The following table summarises band gaps for 8 crystals of space group P-4m2 that contain sulfur. The values were computed in VASP at the r2SCAN level. The geometries were taken from an earlier relaxation with PBEsol. Unlike the other values, the mean atomic mass was not calculated but taken from the formula.

| crystal | band gap (eV) | mean atomic mass (u) |
|---|---|---|
| ZrHf2NbS8 | 0.0 | 66.5 |
| ZnS3 | 0.0 | 40.4 |
| Hg2SeS | 0.0 | 128.1 |
| CdHgS2 | 0.7 | 94.3 |
| Cd2SeS | 1.3 | 84.0 |
| Zn2TeS | 1.5 | 72.6 |
| Zn2SeS | 2.2 | 60.4 |
| TiSnS4 | 0.0 | 49.1 |

The mean atomic mass and the band gap do not appear to be related in any clear way here. With one element moved down its group and the rest kept, the band gap drops step by step (Zn2SeS 2.2 eV, Cd2SeS 1.3 eV, Hg2SeS 0.0 eV). Among the 3 crystals that contain zinc, the band gap averages 1.2 eV, against 0.4 eV among the others.